## Mean nearest-neighbour distance and band gap of sheets that contain gallium

This table gathers calculated mean nearest-neighbour distance and band gap for 15 sheets that contain gallium. The calculations were done in VASP with PBEsol.

| crystal | mean nearest-neighbour distance (Å) | band gap (eV) |
|---|---|---|
| GaAuSeS | 2.4068 | 0.00 |
| Ga2PBr | 2.4412 | 0.00 |
| Al3GaP2Br2 | 2.4600 | 0.00 |
| Ga4TeSe3 | 2.4678 | 1.59 |
| AlGa7Te4Se4 | 2.4952 | 1.17 |
| AlGa3Te2Se2 | 2.5079 | 1.41 |
| Ga4Te3Se | 2.5165 | 1.34 |
| Al3GaTe2Se2 | 2.5303 | 1.51 |
| GaTlTeSe | 2.6376 | 0.00 |
| GaIn2As3Te3Se6 | 2.6805 | 0.51 |
| NaGaTeSe | 2.7341 | 0.00 |
| GaSb | 2.7497 | 0.00 |
| GaIn2Sb3Te3Se6 | 2.7792 | 0.43 |
| GaSbTe2Se | 2.7934 | 0.00 |
| GaIn2Bi3Te3Se6 | 2.8026 | 0.70 |

The mean nearest-neighbour distance does not follow the band gap in any obvious direction for this set. The mean band gap is 0.79 eV for the 11 crystals that contain tellurium and 0.00 eV for those that do not.